### Films with (100) faces and their density of states near the Fermi level and work function

We consider 19 films with (100) faces. Their density of states near the Fermi level and work function were calculated with VASP at the PBE level and are listed below. Structural relaxation was carried out beforehand, with PBEsol.

\begin{tabular}{lrrrr}
\hline
crystal & crystal structure & film & DOS within 0.2 eV of the Fermi level (states/eV per atom) & work function (eV) \\
\hline
Zr2Si(100) & I4/mcm & 9.8 Å & 0.79 & 2.851 \\
CaNiGeH(100) & P4/nmm & 7.9 Å & 0.20 & 3.220 \\
LuTi2Ge2Sb(100) & – & 7 Å, Lu at the surface & 0.81 & 3.270 \\
Ti2SiGe(100) & C2/m & 4.3 Å & 0.53 & 3.642 \\
CaGeBP(100) & – & 8 Å, Ge at the surface & 0.27 & 3.663 \\
TiSi2(100) & Fddd & 5.9 Å & 0.71 & 3.976 \\
Ru3SbP2(100) & – & 8 Å, Sb at the surface & 0.75 & 4.319 \\
TiAl3(100) & I4/mmm & 5.7 Å & 0.88 & 4.367 \\
ScCo2Si2(100) & I4/mmm & 7.5 Å & 0.68 & 4.426 \\
CoRuSiGe(100) & P2\_1 & 9.3 Å & 0.60 & 4.431 \\
TiPtGe2(100) & Pmn2\_1 & 5.5 Å & 0.64 & 4.441 \\
Fe2Co5(100) & C2/m & 4.1 Å & 0.93 & 4.460 \\
NbSiAs(100) & P4/nmm & 5.2 Å & 0.81 & 4.512 \\
W3Si5Ge(100) & Fmm2 & 4.6 Å & 0.74 & 4.552 \\
Al2CoCu(100) & Pmn2\_1 & 8.3 Å & 0.38 & 4.567 \\
MnAs(100) & Pnma & 5.4 Å & 0.67 & 4.616 \\
FeCo2Ni2(100) & – & 11 Å, Co at the surface & 1.16 & 4.619 \\
CoPtSiGe(100) & Pmn2\_1 & 5.2 Å & 0.57 & 4.714 \\
NiRhAs(100) & P4/nmm & 8.9 Å & 0.54 & 4.848 \\
\hline
\end{tabular}

The density of states near the Fermi level is highest for FeCo2Ni2(100), at 1.16 states/eV per atom, and lowest for CaNiGeH(100), at 0.20 states/eV per atom. Knowing the work function of a crystal in this table does not allow a reliable estimate of its density of states near the Fermi level. The 8 crystals that contain germanium have a mean density of states near the Fermi level of 0.55 states/eV per atom, while the others have one of 0.75 states/eV per atom.